Crystals of space group P4/mmm: density, mean nearest-neighbour distance and density of states near the Fermi level

Below are 10 crystals of space group P4/mmm. Their density, mean nearest-neighbour distance and density of states near the Fermi level were calculated with PBEsol. The program was Quantum ESPRESSO.

| crystal | density (g/cm³) | mean nearest-neighbour distance (Å) | DOS within 0.2 eV of the Fermi level (states/eV per atom) |
|---|---|---|---|
| TaVC2 | 10.63 | 2.15 | 0.5 |
| CaCdO2 | 5.38 | 2.26 | 0.1 |
| Ti2NbPbO6 | 7.17 | 2.07 | 0.7 |
| Ca2YPC | 3.26 | 2.58 | 0.2 |
| Zr2CO | 7.17 | 2.30 | 0.4 |
| TaRh2Ir | 16.73 | 2.72 | 0.5 |
| In2CoCu | 9.52 | 2.69 | 0.4 |
| LiZnPt6 | 18.11 | 2.71 | 0.7 |
| TaCrN2 | 11.21 | 2.11 | 0.4 |
| Ni6PdPt | 11.69 | 2.54 | 1.6 |

No crystal in the table has a density of states near the Fermi level above that of Ni6PdPt, which is 1.6 states/eV per atom. No crystal has one below that of CaCdO2, which is 0.1 states/eV per atom. As a rule, a higher density goes with a higher density of states near the Fermi level in this table. An exception is TaCrN2. Its density of 11.21 g/cm³ is higher than the 7.17 g/cm³ of Ti2NbPbO6. Its density of states near the Fermi level of 0.4 states/eV per atom is lower than the 0.7 states/eV per atom of Ti2NbPbO6.